### Debye temperature, density, longitudinal speed of sound and elastic constant C13 of crystals of space group P-3m1

The table below gives Debye temperature, density, longitudinal speed of sound and elastic constant C13 for 12 crystals of space group P-3m1, calculated with r2SCAN using the unnamed code.

| crystal | elastic Debye temperature (K) | density (g/cm³) | longitudinal speed of sound (km/s) | C13 (GPa) |
|---|---|---|---|---|
| K3NaS2O8 | 397.7 | 2.728 | 5.0 | 15.2 |
| YAl2N3 | 770.1 | 4.951 | 8.9 | 86.0 |
| Sc5InN6 | 786.2 | 5.059 | 9.0 | 95.5 |
| BaSr2MgGe2O8 | 471.6 | 5.208 | 5.9 | 45.2 |
| Sn3SeS2 | 273.3 | 5.439 | 4.3 | 42.8 |
| ZrTiC2 | 789.5 | 5.826 | 9.0 | 128.7 |
| BaCd2Sb2 | 185.5 | 6.136 | 3.3 | 23.4 |
| YGa2N3 | 531.8 | 6.734 | 6.8 | 93.9 |
| YIn2N3 | 501.8 | 7.518 | 6.4 | 92.4 |
| AlCu2Ag | 328.6 | 7.812 | 4.8 | 84.1 |
| Nb4Ru2CN | 419.7 | 9.058 | 6.3 | 170.4 |
| Hf2TiC3 | 616.6 | 10.405 | 6.9 | 124.3 |

As a rule, the longitudinal speed of sound is higher where the Debye temperature is higher. This is a tendency, not a strict law. BaSr2MgGe2O8 and Nb4Ru2CN are an example where the tendency fails: the Debye temperature of BaSr2MgGe2O8 is higher (471.6 K against 419.7 K), and still its longitudinal speed of sound, 5.9 km/s, is lower than the 6.3 km/s found for Nb4Ru2CN.

Whether all of these crystals can be made is not something these calculations show. A few of them exist only on paper.